## Table of mean nearest-neighbour distance and density for crystals that contain hafnium

Calculated values (LDA, SIESTA 5.4.2) of the mean nearest-neighbour distance and density for 8 crystals that contain hafnium follow. The formula alone determines the mean atomic mass given in the table.

| crystal | mean atomic mass (u) | mean nearest-neighbour distance (Å) | density (g/cm³) |
|---|---|---|---|
| ZrHf2Se6 (P-31m) | 102.4 | 2.6391 | 7.32 |
| ZrHfSe4 (P2/m) | 97.6 | 2.6459 | 6.89 |
| HfO (rock salt) | 97.2 | 2.2390 | 14.39 |
| Hf3NiSi4 (Pm) | 88.3 | 2.4527 | 9.53 |
| Zr3Hf2N5 (I4/mmm) | 70.1 | 2.2375 | 10.17 |
| HfCu2SnO4 (Cm) | 61.0 | 2.0757 | 7.81 |
| Ba2HfTiO6 (Fm-3m) | 59.7 | 2.1524 | 7.57 |
| Sr2HfSnO6 (P4/mmm) | 56.8 | 2.1894 | 7.07 |

The tendency is clear but not strict: a larger mean nearest-neighbour distance usually means a higher mean atomic mass. An exception: Sr2HfSnO6, with mean nearest-neighbour distance 2.1894 Å, has a mean atomic mass of 56.8 u, while HfCu2SnO4, with mean nearest-neighbour distance 2.0757 Å, has 61.0 u. So Sr2HfSnO6 has the larger mean nearest-neighbour distance, but its mean atomic mass is lower. The mean nearest-neighbour distance hardly separates HfO (2.2390 Å) from Zr3Hf2N5 (2.2375 Å). Their mean atomic mass does: 97.2 u against 70.1 u.